Below are the density and mean nearest-neighbour distance of 8 crystals that contain tellurium, as calculated using HSE06 in the unnamed plane-wave code.

```
crystal           density (g/cm³)  mean nearest-neighbour distance (Å)
Ag3TeC3S2N3 (Cm)            3.199                               1.5871
Sb4TeSO4 (Cmmm)             6.860                               2.4384
ZnBeTe2 (R3m)               5.341                               2.4964
CdAg2PbTeS3 (Cm)            5.723                               2.5769
Al2HgTe4 (P-42m)            5.549                               2.6726
MgGaInTe4 (I-4)             5.011                               2.6902
Lu2GeTe (I-42d)             6.316                               2.7972
MgTe (wurtzite)             3.735                               2.7978
```

Comparing mean nearest-neighbour distance with density across the table shows no obvious pattern. The largest mean nearest-neighbour distance belongs to MgTe (2.7978 Å) and the smallest to Ag3TeC3S2N3 (1.5871 Å). It should be borne in mind that some of these crystals exist only on paper, and the calculations do not establish whether all of them can be made.